**Calculated density and volume per atom of crystals that contain nitrogen**

For this exercise I calculated the density and volume per atom of 8 crystals that contain nitrogen with SCAN, running VASP, and collected the results in the table below. The formula alone fixes the mean atomic mass, so this column does not depend on the calculations.

| crystal | structure | mean atomic mass (u) | density (g/cm³) | volume per atom (Å³) |
|---|---|---|---|---|
| Al2AsN | P3m1 | 35.72 | 3.74 | 15.86 |
| YScN2 | R-3m | 40.47 | 5.17 | 12.99 |
| Al3As2N | P3m1 | 40.80 | 3.71 | 18.27 |
| Nb3CN2 | Pmmn | 53.12 | 7.92 | 11.14 |
| ScIn3N4 | Pm-3m | 55.68 | 7.51 | 12.32 |
| AlGaIn10N12 | I-42m | 58.87 | 6.66 | 14.69 |
| Hf3Ti4N7 | R-3m | 58.93 | 9.50 | 10.30 |
| Hf3Nb3CrN7 | Cm | 68.87 | 10.41 | 10.98 |

Of all entries, Al3As2N has the largest volume per atom, at 18.27 Å³, and Hf3Ti4N7 the smallest, at 10.30 Å³. Crystals with a larger volume per atom mostly have a lower density.

Among the exceptions I count AlGaIn10N12 and YScN2. Here the crystal with the larger volume per atom, AlGaIn10N12 (14.69 Å³ against 12.99 Å³), has the higher density (6.66 g/cm³ against 5.17 g/cm³). Why is AlGaIn10N12 denser than YScN2 when its atoms take up more room? Its atoms are heavier on average, 58.87 u against 40.47 u. Density is mean atomic mass over volume per atom, so the heavier atoms more than make up for the extra volume. A mean volume per atom of 16.27 Å³ holds for the 3 crystals that contain aluminium, and one of 11.55 Å³ for all others.